Calculations with revPBE+D3(BJ), performed in CP2K 2026.2, provide the band gaps of the 16 crystals that contain aluminium tabulated below. The crystal structures had been relaxed with PBE beforehand. The mean atomic mass in the table is not a calculated result but follows directly from the chemical formula.

| crystal | structure | mean atomic mass (u) | band gap (eV) |
|---|---|---|---|
| AlH3 | R-3c | 8 | 2.2 |
| Al3AsP2O12 | C2 | 23 | 4.5 |
| Al2GaN3 | P6_3mc | 28 | 3.1 |
| AlAsO4 | P3_121 | 28 | 4.0 |
| Al5As2PN2 | R3m | 34 | 0.0 |
| Al5As2P3 | R3m | 38 | 1.5 |
| InAlN2 | P3m1 | 42 | 1.0 |
| AlGaIn2N4 | Cm | 48 | 0.8 |
| LaAl2BiO6 | R32 | 50 | 2.4 |
| AlGaIn2P4 | Cm | 56 | 1.0 |
| AlInAsP | Pmm2 | 62 | 0.9 |
| GaAlSb2 | P-4m2 | 85 | 0.4 |
| AlIn2SbAs2 | Imm2 | 88 | 0.0 |
| AlGa2InSb4 | P-4m2 | 96 | 0.0 |
| AlGaIn2Sb4 | Cm | 102 | 0.0 |
| AlGaIn3Sb5 | Cm | 105 | 0.0 |

Ordering the crystals by mean atomic mass shows that the band gap mostly runs the other way. Those with a higher mean atomic mass usually have a smaller band gap. Against this tendency, AlGaIn2P4 has a higher mean atomic mass than Al5As2PN2 (56 u and 34 u) but a larger band gap (1.0 eV and 0.0 eV).

Another case of this kind concerns AlAsO4 and AlH3. The mean atomic mass of AlAsO4, at 28 u, is higher than the 8 u found for AlH3. Nevertheless, its band gap is larger, with 4.0 eV compared with 2.2 eV. The 3 crystals that contain oxygen have a mean band gap of 3.6 eV, compared with 0.8 eV for the remaining ones.